The table below gives the effective electron mass and effective hole mass of 8 crystals that contain silicon, as calculated with LAK in VASP. Before these calculations, the structures were relaxed with a different method, LDA.

```json
[
  {"crystal": "YTaSi2O8 (I-4m2)", "electron mass (mₑ)": 2.071, "hole mass (mₑ)": 2.487},
  {"crystal": "ScTaSi2O8 (I-4m2)", "electron mass (mₑ)": 1.857, "hole mass (mₑ)": 2.463},
  {"crystal": "SiSe2 (Fdd2)", "electron mass (mₑ)": 2.146, "hole mass (mₑ)": 2.071},
  {"crystal": "TaAlSi2O8 (I-4m2)", "electron mass (mₑ)": 1.375, "hole mass (mₑ)": 1.916},
  {"crystal": "HfSiGePbO8 (P-1)", "electron mass (mₑ)": 0.399, "hole mass (mₑ)": 1.704},
  {"crystal": "SiGeSn6O16 (Pmmm)", "electron mass (mₑ)": 0.255, "hole mass (mₑ)": 1.495},
  {"crystal": "Si5GeN8 (Pm)", "electron mass (mₑ)": 0.449, "hole mass (mₑ)": 1.103},
  {"crystal": "Si4SnC5 (R3m)", "electron mass (mₑ)": 0.414, "hole mass (mₑ)": 0.625}
]
```

At the upper end of the range in effective electron mass stands SiSe2, with 2.146 mₑ. At the lower end stands SiGeSn6O16, with 0.255 mₑ. Taken as a whole, the table shows a larger effective hole mass for crystals whose effective electron mass is larger. An exception is found in Si5GeN8 and HfSiGePbO8. The effective electron mass of Si5GeN8 is larger (0.449 mₑ against 0.399 mₑ), but its effective hole mass, at 1.103 mₑ, is smaller than that of HfSiGePbO8, at 1.704 mₑ. Taking separately the 3 crystals that contain germanium, one obtains a mean effective electron mass of 0.368 mₑ. The remaining crystals give 1.573 mₑ.